## Density of states near the Fermi level, density and lattice parameter a of crystals of space group I4/mmm: calculated values

The table lists the density of states near the Fermi level, density and lattice parameter a of 8 crystals of space group I4/mmm, calculated with PBEsol+D3(BJ) in GPAW. Mean atomic mass is derived from the formula, not from the calculations.

| crystal | mean atomic mass (u) | DOS within 0.2 eV of the Fermi level (states/eV per atom) | density (g/cm³) | a (Å) |
|---|---|---|---|---|
| RbN2 | 37.8 | 0.598 | 3.1 | 4.21 |
| SrN2 | 38.5 | 0.476 | 4.5 | 3.73 |
| CsN2 | 53.6 | 0.590 | 3.7 | 4.47 |
| BaN2 | 55.1 | 0.531 | 5.2 | 4.00 |
| CeCu2Si2 | 64.7 | 1.092 | 7.0 | 3.98 |
| MgAu2 | 139.4 | 0.299 | 13.9 | 3.34 |
| AlAu2 | 140.3 | 0.228 | 14.8 | 3.28 |
| GaAu2 | 154.6 | 0.272 | 15.8 | 3.32 |

As a rule, the density of states near the Fermi level is higher for the crystals whose lattice parameter a is larger. The tendency does not hold for CsN2 and CeCu2Si2. Although CsN2 has the larger lattice parameter a, 4.47 Å against 3.98 Å, its density of states near the Fermi level of 0.590 states/eV per atom is lower than the 1.092 states/eV per atom of CeCu2Si2.

The 3 crystals that contain gold have a mean density of states near the Fermi level of 0.266 states/eV per atom. The others average 0.657 states/eV per atom. CeCu2Si2 has the highest density of states near the Fermi level in the table, 1.092 states/eV per atom, and AlAu2 the lowest, 0.228 states/eV per atom. BaN2 and CeCu2Si2 have nearly the same lattice parameter a (4.00 Å and 3.98 Å) but clearly different densities of states near the Fermi level (0.531 states/eV per atom and 1.092 states/eV per atom).